## Crystals of space group P-1: calculated effective electron mass, mean nearest-neighbour distance and formation energy

Using Quantum ESPRESSO 7.5 with PBEsol, I calculated the effective electron mass, mean nearest-neighbour distance and formation energy of 11 crystals of space group P-1, as listed below. The mean atomic mass was derived from the formula rather than from the runs.

```
crystal      electron mass (mₑ)  mean atomic mass (u)  mean nearest-neighbour distance (Å)  formation energy (eV/atom)
ScTaO4                      1.5                 48.32                                1.982                     -3.2832
WMoO6                       0.7                 46.97                                1.776                     -2.0949
ZnCd3Se4O12                 0.7                 45.52                                1.831                     -1.0595
V2GaBiO8                    2.0                 42.38                                1.810                     -2.0441
Zn3CdSe4O12                 0.6                 40.82                                1.812                     -1.0892
Ga8GeSnO16                  0.3                 38.66                                1.871                     -1.8813
NaV4SbO12                   3.6                 30.03                                1.771                     -2.2186
ScV2GaO8                    2.4                 28.71                                1.804                     -2.5415
V2AlGaO8                    2.3                 27.22                                1.793                     -2.4090
Zn2PHO5                     0.4                 26.97                                1.522                     -1.8089
SrCaMg2O8                   1.7                 25.36                                1.726                     -1.8444
```

Crystals with a larger mean nearest-neighbour distance mostly had a higher mean atomic mass as well. One exception was Ga8GeSnO16: its mean nearest-neighbour distance was larger than that of WMoO6 (1.871 Å against 1.776 Å), yet its mean atomic mass was lower (38.66 u against 46.97 u). The mean nearest-neighbour distance ranged from 1.522 Å for Zn2PHO5 up to 1.982 Å for ScTaO4.